### Overview of ionisation energy, electron affinity and band gap for films with (10-10) faces that contain nitrogen

The table below gives the ionisation energy, electron affinity and band gap of 7 films with (10-10) faces that contain nitrogen, all calculated with LDA in VASP. The crystal structures themselves come from an earlier relaxation with PBEsol.

```
crystal            crystal structure                    film  ionisation energy (eV)  electron affinity (eV)  band gap (eV)
Sc2Al3GaN6(10-10)                  –  9 Å, Sc at the surface                   4.137                    2.04           2.09
Sc2Al3InN6(10-10)               P31m                  14.8 Å                   4.579                    2.49           2.09
AlN(10-10)                  wurtzite                  10.8 Å                   5.956                    3.27           2.68
Al5GaN6(10-10)                  P31m                   4.7 Å                   5.700                    3.77           1.93
Al3GaIn2N6(10-10)                  –  9 Å, In at the surface                   5.506                    4.30           1.21
GaN(10-10)                  wurtzite                  13.8 Å                   6.056                    4.41           1.65
InN(10-10)                  wurtzite                   9.2 Å                   5.458                    5.13           0.33
```

Of all the crystals here, InN(10-10) has the largest electron affinity (5.13 eV) and Sc2Al3GaN6(10-10) the smallest (2.04 eV). Broadly, the larger the band gap, the smaller the electron affinity, though the rule is not strict. Take AlN(10-10) and Sc2Al3GaN6(10-10), which do not fit: the band gap of AlN(10-10) is larger (2.68 eV, against 2.09 eV for Sc2Al3GaN6(10-10)), whilst its electron affinity is larger (3.27 eV, against 2.04 eV).